The density and lattice parameter a shown below were not measured but calculated, with r2SCAN in VASP 6.6.1, for 14 crystals of the Cu3Au type. We should keep in mind that the mean atomic mass is fixed by the formula and is therefore not a calculated result.

```
crystal  density (g/cm³)  a (Å)  mean atomic mass (u)
AlCo3                7.9   3.50                    51
Si3B                 3.4   3.61                    24
RuS3                 5.5   3.92                    49
Ti3Se                5.9   3.98                    56
W3Se                16.1   4.02                   158
Al3Ag                4.8   4.03                    47
LuPd3               12.3   4.05                   124
As3S                 5.8   4.19                    64
YbAl3                5.7   4.19                    63
Cd3Pd                9.9   4.21                   111
ZrHg3               13.3   4.42                   173
BiSe3                7.9   4.54                   111
In3Se                6.6   4.75                   106
YPb3                10.3   4.86                   178
```

Reading down the column, we find that the lattice parameter a is largest for YPb3, at 4.86 Å, and smallest for AlCo3, at 3.50 Å. There is a clear trend between the lattice parameter a and the mean atomic mass. On the whole, the crystals with a larger lattice parameter a also show a higher mean atomic mass. Not every pair follows the trend, however. In3Se has a larger lattice parameter a than W3Se, with 4.75 Å compared with 4.02 Å, but its mean atomic mass of 106 u is lower than the 158 u of W3Se. A similar lattice parameter a does not guarantee a similar mean atomic mass, as Al3Ag and LuPd3 show. With 4.03 Å and 4.05 Å, their lattice parameter a hardly differs, but the mean atomic mass is 47 u and 124 u respectively.